Summary: volume per atom and band gap of crystals of space group I-4m2 that contain sulfur

Using VASP 6.6.1 with r2SCAN, I calculated the volume per atom and band gap of 9 crystals of space group I-4m2 that contain sulfur, and these are the values.

```
crystal,volume per atom (Å³),band gap (eV)
Mg2Cd3TeS4,25.97,1.3
CdHgSeS,27.50,0.2
Ga2CuSbS2,21.90,0.0
Zn5TeS4,21.18,1.6
Hg3TeS2,29.11,0.0
Zn5SeS4,20.15,2.4
ZnCd2S3,23.34,1.8
Cd3Te2S,31.71,1.0
Ga2GeS4,18.79,0.0
```

Of all entries, Cd3Te2S shows the largest volume per atom, at 31.71 Å³, while the smallest volume per atom belongs to Ga2GeS4, at 18.79 Å³. There is no clear pattern connecting the band gap with the volume per atom in these data. Split by whether they contain cadmium, the crystals give mean volumes per atom of 27.13 Å³ (the 4 that do) and 22.23 Å³ (the rest).